Screening of point defects in crystals that contain sulfur by gap between filled and empty levels and maximum atomic spin moment

For this screening we calculated the gap between filled and empty levels and maximum atomic spin moment of 7 point defects in crystals that contain sulfur using r2SCAN+D4 as implemented in the unnamed plane-wave code, and the results are collected in the table. Structural relaxation was done in a separate step with r2SCAN, ahead of these calculations.

<table>
<tr><th>crystal</th><th>crystal structure</th><th>defect</th><th>gap between filled and empty levels (eV)</th><th>max. spin moment of an atom (μB)</th></tr>
<tr><td>CuBS2</td><td>I-42d</td><td>Br-doped, cell of 32 atoms</td><td>0.030</td><td>0.194</td></tr>
<tr><td>Ga2Ag2Te3S</td><td>C2</td><td>P-doped, cell of 32 atoms</td><td>0.080</td><td>0.275</td></tr>
<tr><td>GaInS2</td><td>–</td><td>In vacancy, sheet, cell of 35 atoms</td><td>0.139</td><td>0.225</td></tr>
<tr><td>Mg2InAgS4</td><td>I-42m</td><td>12.5% Bi</td><td>0.210</td><td>0.311</td></tr>
<tr><td>AgGaS2</td><td>I-42d</td><td>As-doped, cell of 32 atoms</td><td>0.460</td><td>0.228</td></tr>
<tr><td>Li3PS4</td><td>I-42m</td><td>P-on-S antisite, cell of 32 atoms</td><td>0.635</td><td>0.279</td></tr>
<tr><td>Li2In2SeS3</td><td>C2</td><td>8.33% P</td><td>0.728</td><td>0.444</td></tr>
</table>

Crystals with a larger maximum atomic spin moment mostly have a larger gap between filled and empty levels as well, though the trend is not strict. An exception to this trend shows up with P-doped Ga2Ag2Te3S and the In vacancy in GaInS2. Although P-doped Ga2Ag2Te3S has the larger maximum atomic spin moment of the two (0.275 μB against 0.225 μB), its gap between filled and empty levels is smaller, at 0.080 eV against 0.139 eV. The largest gap between filled and empty levels belongs to Li2In2SeS3 with 8.33% P and the smallest gap between filled and empty levels to Br-doped CuBS2, with 0.728 eV and 0.030 eV respectively.